## Calculated net spin moment per atom outside the frozen 4f shells and volume per atom of crystals of space group P6/mmm

This entry covers 8 crystals of space group P6/mmm. Their net spin moment per atom outside the frozen 4f shells and volume per atom were calculated with PBE, using VASP 6.6.1.

```
crystal      net moment per atom, without frozen 4f (μB)  volume per atom (Å³)
TbV6In4Ge2                                          0.00                  17.8
TmMn6Ge6                                            0.00                  14.5
ErNi6Si2Ge4                                         0.00                  13.5
NdV6Co6                                             0.00                  13.0
Tm3Co11B4                                           0.38                  11.6
La2TbMn9Pb6                                         0.48                  22.3
Er3Mn3Co8B4                                         0.66                  12.0
DyFe6Ge2Sn4                                         0.96                  16.3
```

Knowing the net spin moment per atom outside the frozen 4f shells of a crystal in this table says little about its volume per atom.